### Calculated shear modulus and transverse speed of sound for crystals of space group Cm

The table lists 10 crystals of space group Cm. For each, it gives the shear modulus and transverse speed of sound. All values were calculated with PET-OMat-S in UPET.

| crystal | shear modulus (GPa) | transverse speed of sound (km/s) |
|---|---|---|
| In3CuSn | 4 | 0.7 |
| In5BiSb4 | 14 | 1.6 |
| Ti2TaCo3 | 43 | 2.2 |
| Ga3In2Sb3As2 | 26 | 2.2 |
| Al6Ni3PtRu2 | 74 | 3.1 |
| TaNbW2Si5 | 113 | 3.4 |
| Si7Ge3SnC | 46 | 3.5 |
| ScAl2GaIn2N6 | 69 | 3.7 |
| Al3GaB2AsP5 | 58 | 4.3 |
| Si2GeC2 | 120 | 5.4 |

- The top value of the transverse speed of sound belongs to Si2GeC2: 5.4 km/s. The bottom value belongs to In3CuSn: 0.7 km/s.
- The transverse speed of sound and the shear modulus tend to rise together. A higher transverse speed of sound usually comes with a higher shear modulus. Some crystals may not follow.
- Al3GaB2AsP5 and TaNbW2Si5 break this trend. Al3GaB2AsP5 has the higher transverse speed of sound of the two, 4.3 km/s against 3.4 km/s. Yet its shear modulus is lower: 58 GPa against 113 GPa.
- Group the crystals by whether they contain indium. The 4 that do average 2.1 km/s in transverse speed of sound. The others average 3.6 km/s.